**Computed work function and density of states near the Fermi level across a set of films that contain silicon**

Using VASP 6.6.1, the work function and density of states near the Fermi level of the 9 films that contain silicon collected in this table were computed with r2SCAN+rVV10. Structural relaxation had been carried out separately with r2SCAN, prior to the calculations reported here.

| crystal | crystal structure | film | work function (eV) | DOS within 0.2 eV of the Fermi level (states/eV per atom) |
|---|---|---|---|---|
| NiSi(001) | Pnma | 11.0 Å | 4.559 | 0.348 |
| PdPtSi2(010) | P2_1/m | 5.3 Å | 4.823 | 0.389 |
| ZrTiSi3Ge(100) | C2 | 8.7 Å | 4.133 | 0.449 |
| HfSi(100) | Pnma | 13.7 Å | 2.764 | 0.453 |
| NiIrSiGe(110) | Pmm2 | 4.5 Å | 5.046 | 0.584 |
| VWSi4(100) | Cmmm | 11.2 Å | 4.205 | 0.595 |
| FeSi2(110) | fluorite | 9.4 Å | 4.879 | 0.654 |
| ScAuSi(11-20) | P-6m2 | 4.2 Å | 4.489 | 0.732 |
| CrMoSi2(001) | P2_1 | 4.7 Å | 4.130 | 0.794 |

Of all entries, NiSi(001) has the lowest density of states near the Fermi level at 0.348 states/eV per atom, whereas CrMoSi2(001) reaches 0.794 states/eV per atom, the highest density of states near the Fermi level listed. Here the work function and the density of states near the Fermi level appear to be largely unrelated. Despite nearly equal work function (4.823 eV for PdPtSi2(010), 4.879 eV for FeSi2(110)), these two crystals differ clearly in density of states near the Fermi level (0.389 states/eV per atom and 0.654 states/eV per atom).